**Calculated densities of crystals that contain indium**

The following table contains calculated densities for 10 crystals that contain indium. The calculations were done with PBEsol in VASP 6.6.1. Note on the mean atomic mass: it follows from the formula and does not depend on the calculations.

| crystal | structure | density (g/cm³) | mean atomic mass (u) |
|---|---|---|---|
| In4AgAu2Sn3 | Amm2 | 9.61 | 131.72 |
| SrIn2Pt | Cmcm | 8.91 | 128.09 |
| In4Ag3Sb | Pm | 8.38 | 113.08 |
| Ga2In2AsN3 | Pmm2 | 6.39 | 60.75 |
| Al2In3BN6 | Cm | 5.68 | 41.11 |
| Al3GaIn6B2Sb12 | P1 | 5.43 | 96.76 |
| Ga5InSb2AsP3 | Pm | 5.04 | 72.90 |
| Al4Ga3InN8 | Pm | 4.96 | 34.00 |
| Sc2Al5InO12 | R3 | 4.57 | 26.58 |
| Sc2GaInSi4O14 | C2 | 4.06 | 27.76 |

The lowest density in this set is that of Sc2GaInSi4O14 (4.06 g/cm³), and the highest is that of In4AgAu2Sn3 (9.61 g/cm³). In general, the mean atomic mass is higher where the density is higher, though not in every case. This does not hold for Ga2In2AsN3 and Al3GaIn6B2Sb12. Although the density of Ga2In2AsN3 is higher (6.39 g/cm³ compared with 5.43 g/cm³), its mean atomic mass of 60.75 u is lower than the 96.76 u of Al3GaIn6B2Sb12. Each atom of Al3GaIn6B2Sb12 takes up more room than an atom of Ga2In2AsN3 (29.61 Å³ against 15.78 Å³). That is why Al3GaIn6B2Sb12 is the less dense crystal, despite its heavier atoms. Likewise, Al2In3BN6 does not follow the trend when compared with Ga5InSb2AsP3. With a density of 5.68 g/cm³, Al2In3BN6 exceeds the 5.04 g/cm³ of Ga5InSb2AsP3, while its mean atomic mass (41.11 u) is lower than the 72.90 u found for Ga5InSb2AsP3. The lower density of Ga5InSb2AsP3 compared with Al2In3BN6 comes from its volume per atom, 24.01 Å³ against 12.01 Å³. This outweighs the heavier atoms of Ga5InSb2AsP3. Of the crystals in the table, 5 contain gallium. Their mean density is 5.18 g/cm³, while that of the others is 7.43 g/cm³.